## Results for crystals that contain phosphorus: elastic constant C44, bulk modulus and maximum zone-centre phonon frequency without LO shift

PET-OMat-S calculations in UPET give the elastic constant C44, bulk modulus and maximum zone-centre phonon frequency without LO shift shown below for 10 crystals that contain phosphorus.

| crystal | structure | C44 (GPa) | bulk modulus (GPa) | max. phonon at Γ, no LO shift (cm⁻¹) |
|---|---|---|---|---|
| NbMnP2 | P-3m1 | 169 | 139.39 | 354.07 |
| HfMnP | P4/nmm | 117 | 194.12 | 369.26 |
| Li2CrCoP2 | P-4m2 | 33 | 60.85 | 388.72 |
| Mn3Co3AsP2 | P-6 | 82 | 161.75 | 392.35 |
| AlIn2Sb2P | P3m1 | 20 | 44.92 | 400.26 |
| ScCo3P2 | P6/mmm | 76 | 179.77 | 416.21 |
| W3P2C | R32 | 178 | 265.91 | 471.10 |
| Zr2PC | P-3m1 | 94 | 160.93 | 497.99 |
| In6PN5 | P3m1 | 37 | 102.48 | 534.39 |
| Ga3P2N | P3m1 | 48 | 87.47 | 548.66 |

No clear link between the elastic constant C44 and the maximum zone-centre phonon frequency without LO shift appears here. The highest maximum zone-centre phonon frequency without LO shift belongs to Ga3P2N (548.66 cm⁻¹), the lowest to NbMnP2 (354.07 cm⁻¹). Crystals that contain manganese (3 in all) average 371.89 cm⁻¹ in maximum zone-centre phonon frequency without LO shift, against 465.33 cm⁻¹ for the remaining ones.